# Young's modulus, transverse speed of sound and Poisson's ratio of crystals of 5 elements

In this experiment 18 crystals of 5 elements were calculated with PET-OMAD-S in UPET 0.3.1, and their Young's modulus, transverse speed of sound and Poisson's ratio are set out below.

```
crystal               Young's modulus (GPa)  transverse speed of sound (km/s)  Poisson's ratio
TaNbW2C2N2 (Pmm2)                       536                             3.980            0.234
TiRuMo2CN (Imm2)                        291                             3.611            0.291
Zr2Hf2Si4SeS3 (I4mm)                    205                             3.482            0.238
In2B2SbAs2P (C2)                        119                             2.862            0.264
Al4Ga3InAs2P6 (Cm)                       98                             3.222            0.281
Al7InSb2As2P4 (Cm)                       85                             3.031            0.285
Cd2SiGeAs2P2 (C2)                        83                             2.551            0.300
Al2In4Sb2AsP3 (Cm)                       68                             2.321            0.307
Ca4Li4SbAs2P (Fmm2)                      66                             2.908            0.234
BaWMoPbO8 (I-4)                          58                             1.791            0.351
Zn3HgTeSe2S (Pm)                         57                             1.886            0.330
Zn2CdHg5Se4S4 (Amm2)                     46                             1.563            0.364
AgAuHgSiTe4 (I-4)                        39                             1.413            0.369
ZrCuAgHgS4 (I-4)                         39                             1.569            0.406
Mg3CdHgSe4S (Pm)                         37                             1.694            0.375
Li2In4Bi2Se3S (C2)                       30                             1.424            0.347
Cs2InAgBr3Cl3 (Cmmm)                     27                             1.527            0.300
Na2HgSnSe3S (Cm)                         22                             1.286            0.357
```

Averaged over the 6 crystals that contain mercury, the Poisson's ratio is 0.367, against 0.286 for the others. On the whole, the Poisson's ratio is lower where the transverse speed of sound is higher. A departure from this is found for TiRuMo2CN and Ca4Li4SbAs2P. Although the transverse speed of sound of TiRuMo2CN is higher (3.611 km/s versus 2.908 km/s), its Poisson's ratio is higher (0.291 versus 0.234).